## Computed Young's modulus, longitudinal speed of sound, Poisson's ratio and transverse speed of sound for crystals that contain magnesium

Below are Young's modulus, longitudinal speed of sound, Poisson's ratio and transverse speed of sound of 14 crystals that contain magnesium, calculated with PBEsol using VASP.

```
crystal    structure  Young's modulus (GPa)  longitudinal speed of sound (km/s)  Poisson's ratio  transverse speed of sound (km/s)
MgTi3B8       P6/mmm                 528.14                              11.556            0.124                               7.6
Mg6SiGeSn       Imm2                  93.21                               5.878            0.194                               3.6
Mg4SiSn       P4/mmm                  82.63                               5.707            0.223                               3.4
CaMgS2        P4/mmm                 111.85                               6.970            0.226                               4.1
SrMgO2        P4/mmm                 181.96                               6.996            0.230                               4.1
Sr3MgO4        Pm-3m                 161.68                               6.339            0.235                               3.7
Mg3ZnSe4       Pm-3m                 105.87                               5.135            0.244                               3.0
MgPbS2        P4/mmm                  94.17                               4.560            0.258                               2.6
MgAs2P2       P2_1/c                  76.59                               5.044            0.261                               2.9
Mg2Ni3B         R-3m                 209.34                               6.780            0.271                               3.8
MgF2          rutile                 132.30                               7.344            0.281                               4.1
Mg3P2          P-3m1                  78.27                               6.697            0.297                               3.6
MgZn2HgS4       P3m1                  59.20                               4.530            0.352                               2.2
Mg4HgS5          R3m                  47.34                               4.979            0.365                               2.3
```

The transverse speed of sound and the longitudinal speed of sound tend to move together: higher transverse speed of sound, higher longitudinal speed of sound. Compare Sr3MgO4 and Mg3P2: the transverse speed of sound of Sr3MgO4 is higher (3.7 km/s against 3.6 km/s), while its longitudinal speed of sound is lower (6.339 km/s against 6.697 km/s).